Using UPET at the PET-OMAD-S level, we have calculated the transverse speed of sound, mean nearest-neighbour distance and elastic constant C11 of 11 crystals of four elements. The results are collected in the table below.

| crystal | structure | transverse speed of sound (km/s) | mean nearest-neighbour distance (Å) | C11 (GPa) |
|---|---|---|---|---|
| NbSiGeC | P3m1 | 3.1 | 2.09 | 204.0 |
| HfVMoC2 | R3m | 3.2 | 2.12 | 408.4 |
| ScAl2InN4 | R3m | 4.9 | 2.13 | 427.3 |
| HfTiWN3 | P3m1 | 2.8 | 2.16 | 391.4 |
| BaSrHf2O6 | P4/mmm | 3.5 | 2.22 | 338.0 |
| ZnCu2SiSe4 | I-42m | 2.3 | 2.35 | 94.6 |
| ZnAg2SnS4 | I-42m | 2.0 | 2.39 | 74.9 |
| Zn2Hg2TeS3 | P3m1 | 1.6 | 2.44 | 70.8 |
| Al2Ga2SbAs3 | P-4m2 | 2.7 | 2.49 | 108.5 |
| AlGa2In2As5 | R3m | 2.4 | 2.50 | 104.5 |
| Cs2GeCS | P-6m2 | 1.9 | 2.67 | 80.0 |

The mean nearest-neighbour distance is largest for Cs2GeCS, at 2.67 Å, and smallest for NbSiGeC, at 2.09 Å. A higher transverse speed of sound is, for the most part, accompanied by a smaller mean nearest-neighbour distance. Comparing ScAl2InN4 with NbSiGeC illustrates a departure from the trend. With a transverse speed of sound of 4.9 km/s against 3.1 km/s, ScAl2InN4 might be expected to follow the pattern, yet its mean nearest-neighbour distance of 2.13 Å is larger than the 2.09 Å found for NbSiGeC.